# Overview of shear modulus and volume per atom in crystals of three elements

Each row below is one of 16 crystals of three elements, with its shear modulus and volume per atom as calculated by VASP 6.6.1 using PBEsol.

| crystal | shear modulus (GPa) | volume per atom (Å³) |
|---|---|---|
| TaW2N3 (R32) | 209 | 10.273 |
| Sc2AlN3 (C2/m) | 157 | 10.280 |
| ZrGeN2 (P4/mmm) | 82 | 11.827 |
| SrGa2Ir3 (P6/mmm) | 80 | 17.477 |
| ScNiBi (half-Heusler) | 60 | 19.542 |
| AlGaS3 (R32) | 44 | 17.524 |
| ScPdAs (half-Heusler) | 44 | 18.514 |
| In3NiCu (P3m1) | 42 | 17.968 |
| Mg3PbSe4 (Pm-3m) | 36 | 22.851 |
| LiMgAs (Pnma) | 36 | 19.558 |
| Pb4Se3S (Pmmm) | 31 | 27.755 |
| In3AsP2 (Imm2) | 30 | 26.294 |
| Ca3SbCl3 (Pm-3m) | 22 | 29.173 |
| BeCd3Te4 (P-43m) | 18 | 30.776 |
| NaAuO (Cmme) | 6 | 18.485 |
| CsPbI3 (P4/mbm) | 6 | 47.163 |

Averaged over the 3 crystals that contain nitrogen, the shear modulus is 149 GPa. For the remaining crystals it is 35 GPa. There is a general trend in the table for the shear modulus to be lower where the volume per atom is larger. The trend does not hold for Pb4Se3S and NaAuO. Pb4Se3S has a larger volume per atom than NaAuO (27.755 Å³ and 18.485 Å³). Its shear modulus of 31 GPa is still higher than the 6 GPa of NaAuO. ScNiBi likewise does not follow the tendency when set against In3NiCu. With 19.542 Å³, its volume per atom is larger than the 17.968 Å³ of In3NiCu, while its shear modulus is higher, at 60 GPa compared with 42 GPa.